### Calculated lattice parameter a and density of crystals of space group P3m1 that contain sulfur

I've put the lattice parameter a and density of 12 crystals of space group P3m1 that contain sulfur into the table below. The figures come from CHGNet 0.3.0 calculations run in the chgnet package. Just to be clear, the mean atomic masses are not computed results but are simply derived from the formulae. These results don't show whether each crystal can be made, and a few of them have only ever existed on paper.

| crystal | mean atomic mass (u) | a (Å) | density (g/cm³) |
|---|---|---|---|
| Zn2Hg2Te2SeS | 112.27 | 4.333 | 6.38 |
| Cd2SeS | 83.96 | 4.280 | 4.97 |
| CdPbS2 | 95.93 | 4.228 | 5.33 |
| CdSnS2 | 73.81 | 4.151 | 4.26 |
| Mg2SeS | 39.91 | 4.137 | 2.64 |
| MgCdS2 | 50.21 | 4.124 | 3.37 |
| ZnCdSeS | 72.21 | 4.115 | 4.81 |
| MgZnSeS | 50.18 | 4.007 | 3.56 |
| Zn2SeS | 60.45 | 3.946 | 4.58 |
| MgZnS2 | 38.45 | 3.923 | 2.95 |
| Zn3HgS4 | 65.62 | 3.900 | 4.99 |
| FeCuSO | 41.86 | 3.504 | 4.57 |

The table suggests that the lattice parameter a tends to be larger in crystals whose mean atomic mass is higher, at least as a rule. Take Zn3HgS4 and Mg2SeS, which do not fit: the mean atomic mass of Zn3HgS4 is higher (65.62 u, against 39.91 u for Mg2SeS), whilst its lattice parameter a is smaller (3.900 Å, against 4.137 Å). Of all the crystals here, Zn2Hg2Te2SeS has the largest lattice parameter a (4.333 Å) and FeCuSO the smallest (3.504 Å). The mean lattice parameter a is 4.180 Å for the 5 crystals that contain cadmium and 3.964 Å for all the others.